Worked example: transverse speed of sound and lattice parameter c of crystals of space group R-3 that contain fluorine

The values in the table are not measured but calculated: transverse speed of sound and lattice parameter c for 7 crystals of space group R-3 that contain fluorine, obtained with PBEsol in Quantum ESPRESSO.

```json
[
  {"crystal": "LiPF6", "transverse speed of sound (km/s)": 2.5, "c (Å)": 12.696},
  {"crystal": "LiAsF6", "transverse speed of sound (km/s)": 2.2, "c (Å)": 13.192},
  {"crystal": "CdPdF6", "transverse speed of sound (km/s)": 1.8, "c (Å)": 14.413},
  {"crystal": "AlGaF6", "transverse speed of sound (km/s)": 3.7, "c (Å)": 12.829},
  {"crystal": "CdSnF6", "transverse speed of sound (km/s)": 1.8, "c (Å)": 14.748},
  {"crystal": "GaInF6", "transverse speed of sound (km/s)": 2.5, "c (Å)": 13.776},
  {"crystal": "ZnPdF6", "transverse speed of sound (km/s)": 2.3, "c (Å)": 13.616}
]
```

If we order the crystals by lattice parameter c, the transverse speed of sound mostly falls along the list. Check GaInF6 and LiAsF6 for yourself. GaInF6 has the larger lattice parameter c (13.776 Å, against 13.192 Å for LiAsF6), yet its transverse speed of sound (2.5 km/s) is higher than that of LiAsF6 (2.2 km/s).